Maximum zone-centre phonon frequency without LO shift, formation energy and minimum optical phonon frequency in a set of crystals of space group P-6m2

For 8 crystals of space group P-6m2, I computed the maximum zone-centre phonon frequency without LO shift, formation energy and minimum optical phonon frequency with the unnamed code at the HSE06 level, and the results are collected in the following table.

\begin{tabular}{lrrr}
\hline
crystal & max. phonon at Γ, no LO shift (cm⁻¹) & formation energy (eV/atom) & min. optical phonon at Γ (cm⁻¹) \\
\hline
W3Mo2C5 & 767.2 & -0.2034 & 104.1 \\
V2W3C5 & 764.7 & -0.1772 & 76.8 \\
Ta3MoN4 & 640.0 & -1.0280 & 161.0 \\
ZrNi6Si4 & 422.8 & -0.7106 & 123.3 \\
VRuGe & 298.4 & -0.3135 & 80.1 \\
RuMoGe & 296.2 & -0.1940 & 105.8 \\
TaRuGe & 276.9 & -0.4891 & 120.0 \\
NbRuGe & 273.3 & -0.5273 & 123.8 \\
\hline
\end{tabular}

Where one crystal has a higher minimum optical phonon frequency than another, its formation energy is in most cases lower. The tendency does not hold for RuMoGe and VRuGe. The minimum optical phonon frequency is 105.8 cm⁻¹ for RuMoGe and 80.1 cm⁻¹ for VRuGe, so it is higher for RuMoGe, whereas the formation energy of RuMoGe (-0.1940 eV/atom) is higher than that of VRuGe (-0.3135 eV/atom).

Among these crystals, the formation energy reaches its maximum of -0.1772 eV/atom for V2W3C5 and its minimum of -1.0280 eV/atom for Ta3MoN4. For VRuGe -0.3135 eV/atom, NbRuGe -0.5273 eV/atom, TaRuGe -0.4891 eV/atom, which varies only one element down a group of the periodic table, the formation energy changes direction along the way.